**Values of longitudinal speed of sound, volume per atom and transverse speed of sound for a set of crystals of three elements**

Below are the longitudinal speed of sound, volume per atom and transverse speed of sound of 20 crystals of three elements, all calculated with MACE-MPA-0 in MACE 0.3.16.

```
crystal                longitudinal speed of sound (km/s)  volume per atom (Å³)  transverse speed of sound (km/s)
InAlN2 (P-4m2)                                        6.8                 12.94                               3.7
Ti3MoSi2 (Fmm2)                                       7.6                 15.02                               4.1
Zr3GeO8 (Cmmm)                                        7.4                 12.41                               4.0
ZrTa8Nb (P-1)                                         3.7                 18.71                               1.3
AlIn3N4 (R-3m)                                        6.6                 11.84                               3.6
Al2In5Sb7 (R3m)                                       3.6                 34.25                               1.9
Pb4TeS3 (Pm-3m)                                       3.2                 29.58                               1.7
DyPtBi (half-Heusler)                                 3.4                 25.30                               1.7
SiGe2C3 (Cm)                                          6.9                 12.09                               3.7
In3As2P (C222)                                        4.2                 28.59                               2.1
Al6CuRu2 (C2/m)                                       6.2                 13.86                               3.2
Ti2Co7Mo4 (R3m)                                       5.9                 12.74                               3.0
ZrGeO4 (Cmmm)                                         7.7                 11.53                               4.2
HfVO4 (Pmc2_1)                                        5.8                 18.89                               2.3
TiWO5 (Pmn2_1)                                        6.5                 13.71                               3.3
Al5CoNi (Cm)                                          6.0                 13.82                               2.7
VCrB4 (Immm)                                         10.3                  7.62                               6.4
In2Ni3Sn (P6/mmm)                                     4.6                 17.48                               2.5
LaAl7Au3 (R-3c)                                       4.9                 18.78                               2.7
Ni4Si3Ge (Pm)                                         6.2                 12.47                               3.3
```

Looking at volume per atom, Al2In5Sb7 comes out highest at 34.25 Å³ and VCrB4 lowest at 7.62 Å³. There is a tendency for a higher longitudinal speed of sound to come with a smaller volume per atom. Ti3MoSi2 doesn't follow this. Its longitudinal speed of sound is higher than that of Ni4Si3Ge (7.6 km/s against 6.2 km/s), yet its volume per atom, 15.02 Å³, is larger than the 12.47 Å³ of Ni4Si3Ge.